This entry collects minimum direct gaps for 16 crystals that contain sulfur. The values come from WC calculations carried out in GPAW. Structural relaxation was carried out separately, with r2SCAN, before these values were calculated. No calculation is needed for the mean atomic mass, which is determined by the formula.

\begin{tabular}{lrrr}
\hline
crystal & structure & mean atomic mass (u) & minimum direct gap (eV) \\
\hline
Pb4Te3S & C2/m & 155 & 0.611 \\
ZnCd2SeS2 & I-4m2 & 72 & 0.843 \\
GaInAg2S4 & I-42m & 66 & 0.330 \\
Ga2Se2S & Imm2 & 66 & 1.254 \\
Ag2S3 & Fdd2 & 62 & 0.860 \\
Ba2Na2CS & P-6m2 & 61 & 0.354 \\
Zn2SeS & R3m & 60 & 1.354 \\
AgGaS2 & P3m1 & 60 & 1.062 \\
Zn3SeS2 & Cm & 57 & 1.569 \\
GaInS3 & R3c & 56 & 0.379 \\
Ba2Li2CS & P-6m2 & 55 & 0.538 \\
HgSO4 & Pmn2\_1 & 49 & 1.752 \\
AlInS3 & Cm & 48 & 1.536 \\
Ga2S3 & Cc & 47 & 1.667 \\
ScCuS2 & P3m1 & 43 & 1.484 \\
MgS & P6\_3mc & 28 & 3.303 \\
\hline
\end{tabular}

The minimum direct gap ranges from 0.330 eV for GaInAg2S4 to 3.303 eV for MgS. As a rule, though not always, a higher mean atomic mass comes with a smaller minimum direct gap. Ga2Se2S and GaInS3 run against this trend. The mean atomic mass of Ga2Se2S is higher (66 u versus 56 u), while its minimum direct gap is larger (1.254 eV versus 0.379 eV). With nearly identical mean atomic mass (57 u for Zn3SeS2, 56 u for GaInS3), the two crystals still show a clear difference in minimum direct gap: 1.569 eV and 0.379 eV respectively.